Point defects in crystals that contain molybdenum and their calculated density of states near the Fermi level and defect formation energy

All density of states near the Fermi level and defect formation energy values for the 12 point defects in crystals that contain molybdenum below were calculated in Quantum ESPRESSO at the PBEsol level.

```
crystal,crystal structure,defect,DOS within 0.4 eV of the Fermi level (states/eV per atom),defect formation energy (eV)
TaMoC2,P-6m2,"Mo vacancy, cell of 35 atoms",0.45,6.2
TiMo,CsCl type,"Mo vacancy, cell of 31 atoms",1.42,2.0
WMo3N4,P-6m2,"N interstitial, cell of 33 atoms",0.36,3.0
NbMo2CN2,P-6m2,"C interstitial, cell of 25 atoms",0.29,5.7
MoSi2,I4/mmm,"Mo vacancy, cell of 26 atoms",0.14,2.2
TiMoN2,P-3m1,"Mo vacancy, cell of 35 atoms",0.43,2.7
HfMoN2,P-6m2,"Mo vacancy, cell of 35 atoms",0.46,-0.5
Ti2NiMo,Heusler,"Ni vacancy, cell of 31 atoms",0.69,3.0
TaWMoN3,Pmn2_1,"Ta vacancy, cell of 23 atoms",0.34,1.1
PtMo,WC type,"Pt-on-Mo antisite, −1% biaxial strain in the (0001) plane, cell of 36 atoms",0.79,-0.5
TaMo,R-3m,"Mo vacancy (next to 6 Mo and 2 Ta), cell of 31 atoms",0.83,4.1
Ag3Ir3W4Mo2,Pm,"Ag-on-Ir antisite (next to 2 Ag, 2 Ir, 4 Mo and 4 W), cell of 24 atoms",0.65,1.9
```

Within this set, knowing the density of states near the Fermi level of a crystal says little about its defect formation energy. Only neutral defects are treated, and the energies assume that atoms are exchanged with the pure elements.